The table below lists the minimum direct gap, density and mean nearest-neighbour distance of 12 crystals that contain lead, as calculated with PBE in VASP 6.6.1.

```
crystal              minimum direct gap (eV)  density (g/cm³)  mean nearest-neighbour distance (Å)
CsSnPbCl5 (Fmmm)                        3.19            4.035                                 2.85
ZrPb2O6 (C222)                          1.51            4.178                                 2.01
GePb2O6 (C222)                          0.68            4.725                                 1.90
MgPbTeSe (P3m1)                         1.85            4.837                                 2.75
Cd2PbSeS2 (P3m1)                        1.37            5.214                                 2.65
CsInPb2F6 (R3)                          3.60            5.708                                 2.49
Sr2ZrPbO6 (Pmm2)                        1.23            6.182                                 2.19
MgPbSe2 (I4/mcm)                        0.17            6.452                                 2.79
TiFe2PbO6 (R3)                          0.80            6.560                                 2.00
Si3Pb2C5 (C2)                           2.01            7.021                                 1.97
Sn2Pb3Te3Se2 (I4mm)                     0.29            7.117                                 3.03
SnPbO3 (R3m)                            1.74            8.614                                 2.14
```

Of the crystals listed, Sn2Pb3Te3Se2 has the largest mean nearest-neighbour distance, 3.03 Å, and GePb2O6 the smallest, 1.90 Å. Sorting the crystals by density gives no recognizable order in the mean nearest-neighbour distance. MgPbSe2 and TiFe2PbO6 have nearly the same density (6.452 g/cm³ and 6.560 g/cm³) but clearly different mean nearest-neighbour distances: 2.79 Å and 2.00 Å.

It is usual for PBE to give slightly larger volumes than are measured, and correspondingly slightly lower densities.